The table contains 10 crystals that contain nitrogen. For each crystal it shows the formation energy and density of states near the Fermi level, calculated with HSE06 in the unnamed code.

```
crystal,structure,formation energy (eV/atom),DOS within 0.2 eV of the Fermi level (states/eV per atom)
Nb2VCN2,I4/mmm,-0.9116,0.3
Ta2NbCN2,Pm,-0.9868,0.2
Hf4CN2,I4/mmm,-1.3403,0.4
Ti4CN2,I-4m2,-1.4137,0.5
Ti4CN2,I4/mmm,-1.4295,0.4
ZrTiVN3,Imm2,-1.5078,0.4
Zr4CN3,I4/mmm,-1.6888,0.2
Hf3VN4,Pmmm,-1.7036,0.2
HfTiN2,R-3m,-1.7654,0.3
ZrHfTiN3,Imm2,-1.7760,0.3
```

Nb2VCN2 has the highest formation energy, -0.9116 eV/atom. ZrHfTiN3 has the lowest, -1.7760 eV/atom. In this table, the density of states near the Fermi level and the formation energy show no clear relation. If we take the 6 crystals that contain carbon, their average formation energy is -1.2951 eV/atom. The remaining crystals average -1.6882 eV/atom.